## Computed values for tellurium vacancies: outward shift of the neighbours and maximum shift of a host atom

For 19 tellurium vacancies, we collect here the outward shift of the neighbours and maximum shift of a host atom as calculated with PET-MAD-S 1.6+D3(BJ) using UPET.

\begin{tabular}{lrrrr}
\hline
crystal & crystal structure & defect & mean outward shift of neighbours (Å) & max. shift of a host atom (Å) \\
\hline
ZnHg4Te5 & R3m & Te vacancy (site 4 of 5), cell of 29 atoms & -0.141 & 2.44 \\
Cd5HgTe6 & P3m1 & Te vacancy (site 1 of 6), cell of 35 atoms & -0.111 & 2.03 \\
InSb3Te3Se3 & P1 & Te vacancy (next to 2 In and 1 Sb), cell of 29 atoms & -0.276 & 1.48 \\
CdHg3Te4 & R3m & Te vacancy (site 3 of 4), cell of 31 atoms & -0.604 & 1.22 \\
Zn5CdTe6 & Cm & Te vacancy (site 1 of 6), cell of 23 atoms & -0.087 & 1.14 \\
ZnCdTe2 & P3m1 & Te vacancy (site 2 of 6), cell of 35 atoms & -0.037 & 1.13 \\
Hg2TeSe & R3m & Te vacancy, cell of 27 atoms & -0.484 & 0.88 \\
Zn2BeTeS2 & Imm2 & Te vacancy, cell of 29 atoms & -0.176 & 0.76 \\
Bi2Sb4Te9 & Cm & Te vacancy (site 6 of 9), cell of 29 atoms & -0.147 & 0.70 \\
Zn4TeSe2S & P3m1 & Te vacancy, cell of 31 atoms & -0.350 & 0.68 \\
BiSb3Te3Se3 & Pm & Te vacancy (next to 1 Bi and 2 Sb), cell of 39 atoms & -0.127 & 0.64 \\
Te & P3\_221 & Te vacancy, +1.6\% biaxial strain in the (0001) plane, cell of 26 atoms & -0.494 & 0.57 \\
BiSb3Te6 & Cm & Te vacancy (site 4 of 6), cell of 29 atoms & -0.112 & 0.46 \\
Bi2Sb2Te3Se3 & R3m & Te vacancy (site 3 of 3), cell of 29 atoms & -0.209 & 0.37 \\
BiSbTe3 & Cm & Te vacancy (site 9 of 9), cell of 29 atoms & -0.152 & 0.37 \\
Bi3SbTe6 & – & Te vacancy (site 5 of 6), sheet, cell of 19 atoms & -0.133 & 0.26 \\
Bi4Te3Se3 & R3m & Te vacancy (site 1 of 3), cell of 29 atoms & -0.169 & 0.25 \\
BiSb3Te5Se & R3m & Te vacancy (site 3 of 5), cell of 29 atoms & -0.217 & 0.23 \\
Mo4Te3SeS4 & Pm & Te vacancy (site 3 of 3), cell of 23 atoms & 0.004 & 0.11 \\
\hline
\end{tabular}

The maximum shift of a host atom does not follow the outward shift of the neighbours in any clear way across this set. The outward shift of the neighbours of the Te vacancy in Cd5HgTe6, -0.111 Å, is close to that of the Te vacancy in BiSb3Te6, -0.112 Å. Their maximum shift of a host atom values, however, are clearly apart (2.03 Å for the Te vacancy in Cd5HgTe6 and 0.46 Å for the Te vacancy in BiSb3Te6).

The maximum shift of a host atom spans from 0.11 Å for the Te vacancy in Mo4Te3SeS4 up to 2.44 Å for the Te vacancy in ZnHg4Te5. On average, the maximum shift of a host atom comes to 1.64 Å for the 4 crystals that contain mercury and to 0.61 Å for the others.